Computed formation energy and band gap for crystals that contain oxygen

The table collects the calculated formation energy and band gap of 17 crystals that contain oxygen, obtained with PBE as implemented in SIESTA 5.4.2.

| crystal | structure | formation energy (eV/atom) | band gap (eV) |
|---|---|---|---|
| IrMoO4 | Cmmm | -1.4386 | 0.000 |
| Ca2AgBiO4 | Pmc2_1 | -1.8230 | 0.000 |
| NaInO | P4/mmm | -0.9432 | 0.000 |
| Ba2RuSnO6 | P4/mmm | -1.9773 | 0.000 |
| TiIr3O8 | C2/m | -1.3941 | 0.000 |
| CdCu2SnO4 | P4mm | -0.6276 | 0.000 |
| ZnCdO2 | Cm | -1.2261 | 0.184 |
| MgCd2O3 | P3m1 | -1.5305 | 0.247 |
| AlGa3In4O12 | R3 | -1.7901 | 1.667 |
| SrTi2PbO6 | P4/mmm | -2.8414 | 1.833 |
| MgZnO2 | Pmn2_1 | -2.0870 | 1.910 |
| Sc2GaInO6 | P-3m1 | -2.5945 | 1.922 |
| RbLiTa2O6 | Fm-3m | -2.6445 | 2.053 |
| SrZr2SnO6 | P4/mmm | -2.8892 | 2.770 |
| CaHf2PbO6 | P4/mmm | -2.9525 | 2.901 |
| Mg4As2O9 | P-3c1 | -1.9425 | 2.926 |
| YScO3 | R-3c | -3.4651 | 3.408 |

Nearly matching formation energies (-1.9773 eV/atom and -1.9425 eV/atom) are found for Ba2RuSnO6 and Mg4As2O9, yet their band gaps of 0.000 eV and 2.926 eV are clearly distinct. Across the table, a higher formation energy mostly coincides with a smaller band gap. Counter to the trend, Mg4As2O9 shows a band gap of 2.926 eV, which is larger than the 1.833 eV found for SrTi2PbO6, even though Mg4As2O9 has the higher formation energy (-1.9425 eV/atom against -2.8414 eV/atom). Averaged over the 3 crystals that contain cadmium, the band gap is 0.144 eV. For the other crystals, the average is 1.528 eV.